Below are 10 crystals that contain zirconium with their maximum zone-centre phonon frequency without LO shift, mean nearest-neighbour distance and minimum direct gap, all computed at the r2SCAN level using the unnamed code.

```
crystal,"max. phonon at Γ, no LO shift (cm⁻¹)",mean nearest-neighbour distance (Å),minimum direct gap (eV)
ZrHfGe2O8 (Cm),893,1.86,4.740
ZrO2 (fluorite),574,2.20,4.289
ZrHfTi2O8 (Cmm2),803,1.98,2.836
Zr2TiSiO8 (Cmmm),826,1.89,2.064
Zr2N2O (P2_1/m),683,2.08,1.921
Mg2ZrHfO6 (P4/mmm),873,2.20,1.803
ZrS2 (P4_2/nmc),379,2.54,1.225
Zr2HfTiS8 (I-42m),406,2.44,1.035
ZrHfSe4 (P-4m2),240,2.67,0.729
ZrHf3Se8 (P2/m),261,2.64,0.341
```

Crystals with a larger mean nearest-neighbour distance tend to have a smaller minimum direct gap. Compare ZrO2 and Zr2TiSiO8: ZrO2 has the larger mean nearest-neighbour distance, 2.20 Å against 1.89 Å, yet its minimum direct gap of 4.289 eV is larger than the 2.064 eV found for Zr2TiSiO8. For ZrHfGe2O8 and Zr2TiSiO8, the mean nearest-neighbour distance barely differs (1.86 Å, 1.89 Å), while the minimum direct gap does (4.740 eV, 2.064 eV).